**Point defects in crystals that contain hafnium compared by maximum shift of a host atom, outward shift of the neighbours and defect formation energy**

Using VASP and PBEsol, I worked out the maximum shift of a host atom, outward shift of the neighbours and defect formation energy of 10 point defects in crystals that contain hafnium. The results are gathered in the table.

\begin{tabular}{lrrrrr}
\hline
crystal & crystal structure & defect & max. shift of a host atom (Å) & mean outward shift of neighbours (Å) & defect formation energy (eV) \\
\hline
Zr2HfCN2 & P-3m1 & Hf-on-Zr antisite, cell of 24 atoms & 0.026 & -0.022 & -0.1 \\
HfTi2 & P-3m1 & Ti-on-Hf antisite, cell of 24 atoms & 0.042 & -0.020 & 0.1 \\
Hf2NbMoN4 & P-6m2 & Mo-on-Hf antisite, cell of 32 atoms & 0.065 & -0.024 & 2.2 \\
MgZrHf2 & Pmm2 & Hf vacancy (site 3 of 4), cell of 23 atoms & 0.090 & -0.018 & 2.5 \\
Hf3TiN4 & Pm-3m & Hf vacancy, cell of 31 atoms & 0.092 & 0.036 & 3.2 \\
HfNbO4 & P-42\_1m & Hf vacancy, cell of 23 atoms & 0.241 & 0.164 & 3.5 \\
ZrHf3O8 & P1 & O vacancy (site 1 of 8), cell of 35 atoms & 0.067 & -0.008 & 6.6 \\
HfTiO4 & I-4m2 & Ti vacancy, cell of 29 atoms & 0.828 & 0.175 & 15.8 \\
HfO2 & P4\_2/nmc & Hf vacancy, cell of 23 atoms & 0.269 & 0.065 & 16.7 \\
Hf2SiSnO8 & I-4m2 & Hf vacancy (8-fold site), cell of 23 atoms & 0.402 & 0.276 & 18.0 \\
\hline
\end{tabular}

- If I sort the table by maximum shift of a host atom, the Ti vacancy in HfTiO4 comes out on top at 0.828 Å and the Hf-on-Zr antisite in Zr2HfCN2 at the bottom at 0.026 Å.
- The outward shift of the neighbours and the maximum shift of a host atom largely move in step: the larger the one, the larger the other, as a rule.
- The tendency does not hold for the Hf-on-Zr antisite in Zr2HfCN2 compared with the Mo-on-Hf antisite in Hf2NbMoN4. Although the outward shift of the neighbours of the Hf-on-Zr antisite in Zr2HfCN2 is larger (-0.022 Å against -0.024 Å), its maximum shift of a host atom, 0.026 Å, is smaller than the 0.065 Å of the Mo-on-Hf antisite in Hf2NbMoN4.
- The 5 crystals that contain oxygen average 0.361 Å in maximum shift of a host atom. The remaining ones average 0.063 Å.

All defects here are neutral, and I give their energies for atoms exchanged with the pure elements.